### Point defects in crystals that contain tin compared by density of states near the Fermi level and change in volume per atom

For 14 point defects in crystals that contain tin, the density of states near the Fermi level and change in volume per atom below were computed with r2SCAN+rVV10 using the unnamed plane-wave code.

| crystal | crystal structure | defect | DOS within 0.4 eV of the Fermi level (states/eV per atom) | change in volume (%) |
|---|---|---|---|---|
| LaNi2SiSn | I4mm | As-doped, cell of 25 atoms | 0.66 | 0.414 |
| TiSnSe | P3m1 | 25% In | 0.61 | -0.765 |
| Sn | I4/mmm | 12.5% Pb | 0.52 | 2.428 |
| MnCo2Sn | Heusler | Bi-doped, cell of 32 atoms | 0.48 | 0.947 |
| CoSn2 | I4/mcm | 6.25% Sb | 0.48 | 0.138 |
| CaLiSn | P-6m2 | Ni-doped, cell of 36 atoms | 0.48 | -1.156 |
| Sn3Te4 | R-3m | Bi-doped, cell of 28 atoms | 0.46 | 1.068 |
| NiCuPd4Sn2 | Pmmm | Zn-doped, cell of 32 atoms | 0.43 | 1.119 |
| CuPd2Sn | P4/mmm | 25% Pb | 0.38 | 1.404 |
| AuSn | NiAs type | Re-doped, cell of 32 atoms | 0.37 | -1.236 |
| Ir5Sn7 | I4mm | Sb-doped, cell of 36 atoms | 0.33 | 0.162 |
| InAg6Sn | Pmm2 | Ge-doped, cell of 32 atoms | 0.28 | -0.801 |
| TaSn2Se4S2 | P3m1 | N-doped, cell of 36 atoms | 0.24 | -0.391 |
| SnO | P4/nmm | Te-doped, cell of 32 atoms | 0.06 | 2.705 |

These data show no clear trend of density of states near the Fermi level with change in volume per atom. The highest density of states near the Fermi level belongs to As-doped LaNi2SiSn (0.66 states/eV per atom), the lowest to Te-doped SnO (0.06 states/eV per atom).